Listed here are 8 point defects in crystals that contain germanium with their substitution energy and maximum gap near the Fermi level. The values were calculated with PBE, using GPAW.

| crystal | crystal structure | defect | substitution energy (eV) | max. gap near the Fermi level (eV) |
|---|---|---|---|---|
| GeSn2N4 | Pm | C-doped, cell of 28 atoms | 2.66 | 0.29 |
| SiGe | R3m | Ga-doped, cell of 32 atoms | 0.51 | 0.31 |
| Si5Ge | C2/m | Sb-doped, cell of 24 atoms | 0.87 | 0.46 |
| Ge5SnN8 | R-3m | S-doped, cell of 28 atoms | 1.24 | 0.67 |
| Ge3N4 | I-43d | O-doped, cell of 28 atoms | −0.83 | 1.00 |
| Si2GeSn3N8 | Pm | Ce-doped, cell of 28 atoms | −3.00 | 1.08 |
| Ge3C5 | P-43m | Si-doped, cell of 64 atoms | −1.32 | 1.12 |
| Si2GeN4 | Cc | O-doped, cell of 28 atoms | 0.41 | 2.80 |

Of the crystals listed, O-doped Si2GeN4 has the largest maximum gap near the Fermi level, at 2.80 eV, and C-doped GeSn2N4 the smallest, at 0.29 eV. Crystals with a higher substitution energy tend to have a smaller maximum gap near the Fermi level, although the relation is not strict. The tendency does not hold for S-doped Ge5SnN8 and Ga-doped SiGe. With a substitution energy of 1.24 eV, S-doped Ge5SnN8 exceeds Ga-doped SiGe (0.51 eV), while its maximum gap near the Fermi level of 0.67 eV is larger than the 0.31 eV of Ga-doped SiGe. O-doped Si2GeN4 and Ce-doped Si2GeSn3N8 also depart from the tendency: O-doped Si2GeN4 has the higher substitution energy (0.41 eV against −3.00 eV), yet its maximum gap near the Fermi level of 2.80 eV is larger than the 1.08 eV of Ce-doped Si2GeSn3N8. The defects considered carry no charge, and their energies assume atoms are exchanged with the pure elements.